**Crystals of space group Imm2 that contain tin: formation energy and band gap**

This entry holds the formation energy and band gap of 10 crystals of space group Imm2 that contain tin, as calculated with r2SCAN in GPAW 26.7.0.

```
crystal     formation energy (eV/atom)  band gap (eV)
Ge9Sn                           0.0201            0.0
Si2SnPbC2                       0.3164            0.0
GeSn2Pb3                        0.1481            0.0
SiSn2                           0.1119            0.3
Si4GeSn                         0.0644            0.4
Si2Sn                           0.1198            0.5
Si5Sn                           0.0725            0.5
CsRbSnI5Br                     −1.2689            0.5
CsRbSnI5Cl                     −1.2986            0.6
CsRbSnI5F                      −1.4784            1.0
```

When one element is replaced by the next one down its group, the band gap goes down every time: CsRbSnI5F 1.0 eV, CsRbSnI5Cl 0.6 eV, CsRbSnI5Br 0.5 eV. In most pairs of crystals, the one with the larger band gap has the lower formation energy. Si2Sn and Ge9Sn go against this tendency. Si2Sn has the larger band gap (0.5 eV against 0.0 eV), yet its formation energy is higher (0.1198 eV/atom against 0.0201 eV/atom).